## Films that contain iridium: mean nearest-neighbour distance and density of states near the Fermi level

For 6 films that contain iridium, the table gives the mean nearest-neighbour distance and density of states near the Fermi level as calculated with LDA in GPAW 26.7.0.

<table>
<tr><th>crystal</th><th>crystal structure</th><th>film</th><th>mean nearest-neighbour distance (Å)</th><th>DOS within 0.2 eV of the Fermi level (states/eV per atom)</th></tr>
<tr><td>MnIr(110)</td><td>P4/mmm</td><td>3.7 Å</td><td>2.56</td><td>1.45</td></tr>
<tr><td>PtIrMo2(001)</td><td>–</td><td>10 Å, Ir at the surface</td><td>2.64</td><td>0.82</td></tr>
<tr><td>IrSi2(111)</td><td>–</td><td>10 Å, Si at the surface</td><td>2.42</td><td>0.63</td></tr>
<tr><td>Ir3Si4Ge2(111)</td><td>–</td><td>10 Å, Ge at the surface</td><td>2.42</td><td>0.54</td></tr>
<tr><td>PtIrGe2(100)</td><td>Pmn2_1</td><td>5.5 Å</td><td>2.43</td><td>0.48</td></tr>
<tr><td>Al2Ir3Si4(111)</td><td>–</td><td>10 Å, Al at the surface</td><td>2.40</td><td>0.43</td></tr>
</table>

- On the whole, the mean nearest-neighbour distance is larger where the density of states near the Fermi level is higher.
- Not all crystals follow this. IrSi2(111) has a higher density of states near the Fermi level than PtIrGe2(100) (0.63 states/eV per atom against 0.48 states/eV per atom) but a smaller mean nearest-neighbour distance (2.42 Å against 2.43 Å).
- Mean density of states near the Fermi level: 0.53 states/eV per atom for the 3 crystals that contain silicon, 0.92 states/eV per atom for the others.